Table of effective hole mass, band gap and effective electron mass, calculated with PBEsol in GPAW, covering 9 crystals of space group Pnma that contain oxygen. Mean atomic masses were taken from the formulae and are not outputs of the runs.

| crystal | mean atomic mass (u) | hole mass (mₑ) | band gap (eV) | electron mass (mₑ) |
|---|---|---|---|---|
| CuBiO2 | 76.13 | 2.19 | 0.54 | 0.837 |
| LaLuO3 | 72.38 | 1.10 | 4.16 | 1.925 |
| LuYO3 | 62.37 | 0.96 | 4.23 | 0.442 |
| ScTa3O9 | 56.29 | 1.64 | 2.67 | 1.079 |
| BaSO3 | 43.48 | 3.28 | 4.47 | 0.968 |
| ZnSiO3 | 28.29 | 2.05 | 3.73 | 0.314 |
| Al2SiO5 | 20.26 | 2.39 | 5.03 | 0.416 |
| MgSiO3 | 20.08 | 1.40 | 5.81 | 0.433 |
| LiClO3 | 18.08 | 2.35 | 5.00 | 3.070 |

The largest band gap in the table is that of MgSiO3 (5.81 eV), the smallest that of CuBiO2 (0.54 eV). On the whole, crystals with a higher mean atomic mass have a smaller band gap, though not without exception. The trend fails for LaLuO3 and ScTa3O9. Although the mean atomic mass of LaLuO3 is higher (72.38 u, against 56.29 u), its band gap is larger, at 4.16 eV against 2.67 eV. LuYO3 and ZnSiO3 also go against the trend. LuYO3 has the higher mean atomic mass (62.37 u against 28.29 u), yet its band gap is larger (4.23 eV against 3.73 eV). The 3 crystals that contain silicon have a mean band gap of 4.86 eV, the others one of 3.51 eV.